**Values of effective hole mass and band gap in crystals that contain germanium**

For 8 crystals that contain germanium, the effective hole mass and band gap were calculated with rSCAN in VASP 6.6.1 and are given below. The crystal structures had been relaxed beforehand with rev-vdW-DF2. The mean atomic mass is not a result of the calculations. It follows from the formula.

```
crystal            hole mass (mₑ)  band gap (eV)  mean atomic mass (u)
GeSn7O8 (Cm)                  1.0            1.6                  64.5
Ge4Se3S (Pm)                  0.5            0.9                  69.9
Ge2Sn2TeS3 (Pm)               0.6            0.5                  75.8
Ge2Sn2TeSeS2 (Pm)             0.6            0.6                  81.7
Ge2Sn2TeSe2S (Pm)             0.3            0.6                  87.5
Ge2Sn2TeSe3 (Pm)              0.3            0.6                  93.4
GeSb2Te2Se2 (R3m)             0.2            0.4                 104.2
GeBi2Te4 (R3m)                0.4            0.4                 143.0
```

Crystals with a higher mean atomic mass tend to have a smaller band gap. Compare Ge2Sn2TeSe2S and Ge2Sn2TeS3: mean atomic mass 87.5 u and 75.8 u, band gap 0.6 eV and 0.5 eV. Despite the higher mean atomic mass, Ge2Sn2TeSe2S has the larger band gap.